### Crystals that contain zirconium: mean nearest-neighbour distance and formation energy

Below are the mean nearest-neighbour distance and formation energy of 12 crystals that contain zirconium. All values come from PET-OMat-S calculations run in UPET.

```
crystal            mean nearest-neighbour distance (Å)  formation energy (eV/atom)
ZrHf4Ta5Si6 (P3)                                2.6612                     -0.6135
Zr2HfVN4 (Pmm2)                                 2.2059                     -1.5802
ZrHfSi2 (P2_1/m)                                2.5982                     -0.8777
ZrTiS4 (P2_12_12)                               2.3927                     -1.2958
Zr2TaC3 (P-3m1)                                 2.2929                     -0.8668
ZrAg5 (F-43m)                                   2.8668                      0.0694
Zr4Nb2C3N3 (P3m1)                               2.2829                     -1.2096
ZrHfS4 (Pc)                                     2.5377                     -1.4459
Zr3Ta3Pb4 (Amm2)                                2.9136                      0.3176
BaZrPt4 (F-43m)                                 2.9015                     -0.5310
ZrTiRe4 (P6_3mc)                                2.7319                     -0.2989
ZrHf2C2N (P2/m)                                 2.2960                     -1.3163
```

Zr3Ta3Pb4 has the highest formation energy, 0.3176 eV/atom, while Zr2HfVN4 has the lowest, -1.5802 eV/atom. A higher formation energy is, as a rule, accompanied by a larger mean nearest-neighbour distance. Zr2TaC3 and ZrHfS4 go against this tendency. The formation energy of Zr2TaC3 is higher (-0.8668 eV/atom against -1.4459 eV/atom), yet its mean nearest-neighbour distance is smaller: 2.2929 Å against 2.5377 Å. Averaged over the 3 crystals that contain nitrogen, the formation energy is -1.3687 eV/atom. For the rest it is -0.6158 eV/atom.